### Surface energy, net spin moment per atom and density of states near the Fermi level for a set of films that contain iridium

For 8 films that contain iridium, the surface energy, net spin moment per atom and density of states near the Fermi level were calculated with PBE, using GPAW, and are collected in the table below.

| crystal | crystal structure | film | surface energy (J/m²) | net moment per atom (μB) | DOS within 0.2 eV of the Fermi level (states/eV per atom) |
|---|---|---|---|---|---|
| MgMn2Ir(100) | Ama2 | 6.7 Å | 1.405 | 2.0 | 1.050 |
| Co3Ir(0001) | P6_3/mmc | 4.1 Å | 2.072 | 1.5 | 1.014 |
| Co4Ir(100) | C2/m | 10.9 Å | 2.270 | 1.4 | 1.361 |
| Co2Ir(11-20) | CdI2 type | 6.6 Å | 2.459 | 1.3 | 1.357 |
| Co2NiIr(100) | P2_1/m | 10.3 Å | 2.542 | 1.1 | 1.274 |
| Co3Ir2(001) | Immm | 12.9 Å | 2.751 | 1.1 | 1.444 |
| CoIr(11-20) | R-3m | 6.7 Å | 2.579 | 1.0 | 1.458 |
| NiIr2(0001) | CdI2 type | 19.2 Å | 2.028 | 0.1 | 1.385 |

There is a general trend in the table. When the net spin moment per atom is larger, the density of states near the Fermi level is in most cases lower. Compare Co4Ir(100) with Co2NiIr(100): the net spin moment per atom is larger for Co4Ir(100) (1.4 μB) than for Co2NiIr(100) (1.1 μB), while the density of states near the Fermi level of Co4Ir(100) (1.361 states/eV per atom) is higher than that of Co2NiIr(100) (1.274 states/eV per atom). This is an exception to the tendency. With 2.0 μB, the net spin moment per atom of MgMn2Ir(100) is the largest in the table. The net spin moment per atom of NiIr2(0001), 0.1 μB, is the smallest.